### Tabulated birefringence, minimum direct gap and effective electron mass for crystals that contain oxygen

Here we turn to 6 crystals that contain oxygen. Their birefringence, minimum direct gap and effective electron mass, as listed in the table, come from calculations with r2SCAN performed in the unnamed plane-wave code. Relaxation of the crystal structures had been carried out with PBEsol before the present calculations. Only the mean atomic mass is independent of the calculations. It is obtained from the formula of each crystal.

| crystal | structure | mean atomic mass (u) | birefringence, extraordinary less ordinary index | minimum direct gap (eV) | electron mass (mₑ) |
|---|---|---|---|---|---|
| Al2O3 | R-3 | 20.39 | −0.038 | 6.8 | 0.40 |
| AlCuO2 | R-3m | 30.63 | −0.358 | 2.9 | 0.71 |
| Ba2TiPbO6 | Fm-3m | 62.57 | 0.000 | 2.1 | 0.37 |
| La2O3 | P-3m1 | 65.16 | −0.024 | 4.3 | 1.28 |
| Ba2ZrPbO6 | I4/m | 66.91 | 0.022 | 2.7 | 0.38 |
| Ba2HfPbO6 | I4/m | 75.63 | 0.020 | 2.8 | 0.39 |

A higher birefringence generally goes along with a higher mean atomic mass in this table. A comparison of Al2O3 with AlCuO2 runs the other way. With -0.038 against -0.358, the birefringence of Al2O3 is higher, while its mean atomic mass, 20.39 u against 30.63 u, is lower.